## Table of densities of states near the Fermi level for crystals of space group P4/mmm

The following 9 crystals of space group P4/mmm are shown with densities of states near the Fermi level. The calculations used WC and were run in FLEUR MaX-R8.1. The crystal structures used here were relaxed beforehand with PBE. The mean atomic mass was not calculated with the other values. It is taken from the formula.

| crystal | DOS within 0.2 eV of the Fermi level (states/eV per atom) | mean atomic mass (u) |
|---|---|---|
| Ti2SiGe | 0.613 | 49 |
| Li2PbPN | 0.527 | 53 |
| AlCo2Cu | 1.257 | 52 |
| ReWO6 | 0.170 | 58 |
| SiH2S | 0.226 | 16 |
| ZnPt6Si | 0.642 | 158 |
| Sc2PN | 0.081 | 34 |
| InAu6Sn | 0.334 | 177 |
| Ga2Ag | 0.346 | 82 |

Knowing the density of states near the Fermi level of a crystal here says little about its mean atomic mass. Of these crystals, AlCo2Cu has the highest density of states near the Fermi level, at 1.257 states/eV per atom. Sc2PN has the lowest density of states near the Fermi level, at 0.081 states/eV per atom.